The table below gives the mean nearest-neighbour distance and maximum atomic spin moment of 10 crystals that contain lead. All values were calculated with PBE in VASP.

| crystal | mean nearest-neighbour distance (Å) | max. spin moment of an atom (μB) |
|---|---|---|
| SrNi4PbO6 (Cmmm) | 2.0030 | 0.36 |
| CaNbCrPbO6 (F-43m) | 2.1377 | 2.65 |
| NbRuPb2O6 (P4/mbm) | 2.1068 | 0.76 |
| Mn2PbSb (P-6m2) | 2.7776 | 3.32 |
| CoPb2TeO6 (Fm-3m) | 2.1497 | 2.53 |
| NbRuPb2O6 (I4/m) | 2.1459 | 0.77 |
| GdMnPb (P6_3/mmc) | 2.9870 | 6.69 |
| CaFe2PbO6 (P4/mmm) | 2.0636 | 2.92 |
| ZrRuPb2O6 (P4mm) | 2.1343 | 1.33 |
| Fe2Co4SiPb (R-3m) | 2.3826 | 2.73 |

Of the crystals in the table, GdMnPb has the largest mean nearest-neighbour distance (2.9870 Å) and SrNi4PbO6 the smallest (2.0030 Å). There is a tendency for the mean nearest-neighbour distance to be larger when the maximum atomic spin moment is larger. One exception is CaFe2PbO6. Its maximum atomic spin moment is larger than that of NbRuPb2O6 (I4/m) (2.92 μB against 0.77 μB), and still its mean nearest-neighbour distance, at 2.0636 Å, is smaller than that of NbRuPb2O6 (I4/m), at 2.1459 Å.